# Lattice parameter a and minimum direct gap computed for a set of crystals of space group P3m1 that contain sulfur

The table lists the lattice parameter a and minimum direct gap of 11 crystals of space group P3m1 that contain sulfur, calculated with LDA in SIESTA 5.4.2.

```
crystal     a (Å)  minimum direct gap (eV)
GaIn3Se2S2  3.847                     0.36
Ga3InSe3S   3.760                     0.63
Mg5Hg3SeS7  4.094                     0.75
HfSn3Se6S2  3.759                     0.81
CdS         4.061                     1.15
Zn2CdSe2S   4.010                     1.25
Mo2Se3S     3.231                     1.27
Mo2TeSeS2   3.259                     1.28
Mo2SeS3     3.164                     1.44
MgPbSeS     4.278                     1.64
MgCdSeS     4.156                     1.70
```

Of all entries, the lattice parameter a of MgPbSeS was largest (4.278 Å), and that of Mo2SeS3 was smallest (3.164 Å). Comparing minimum direct gap with lattice parameter a for these crystals gave no clear tendency in either direction. The 3 crystals that contain molybdenum had a mean lattice parameter a of 3.218 Å, the others one of 3.996 Å.

The calculations did not settle whether every crystal listed can be made. Some are known only on paper.